### Formation energy, density of states near the Fermi level and mean nearest-neighbour distance for crystals that contain tellurium

This page collects calculated formation energy, density of states near the Fermi level and mean nearest-neighbour distance for 8 crystals that contain tellurium. The calculations used revTPSS as implemented in VASP 6.6.1.

| crystal | formation energy (eV/atom) | DOS within 0.2 eV of the Fermi level (states/eV per atom) | mean nearest-neighbour distance (Å) |
|---|---|---|---|
| Mg3TeO2 (P-3m1) | −1.6965 | 0.2 | 2.345 |
| ZrTe (rock salt) | −0.5758 | 1.0 | 2.912 |
| ZrTe (Pnma) | −0.9828 | 0.4 | 2.869 |
| PtGeTeS (R3m) | −0.0316 | 0.5 | 2.627 |
| Hg4TeSe2S (P4/mmm) | −0.0268 | 0.5 | 2.747 |
| MnCoTe (half-Heusler) | −0.1013 | 0.4 | 2.501 |
| ZrTe (zinc blende) | −0.0067 | 1.6 | 2.799 |
| ZrTe (NiAs type) | −0.9724 | 0.3 | 2.912 |

The formation energy and the density of states near the Fermi level tend to rise together: where the formation energy is higher, the density of states near the Fermi level is usually higher. PtGeTeS goes against this tendency. Its formation energy is higher than that of ZrTe (rock salt) (−0.0316 eV/atom against −0.5758 eV/atom), yet its density of states near the Fermi level is lower (0.5 states/eV per atom against 1.0 states/eV per atom). Of all entries, ZrTe (zinc blende) reaches the highest formation energy with −0.0067 eV/atom, while Mg3TeO2 stays at −1.6965 eV/atom, the lowest value listed.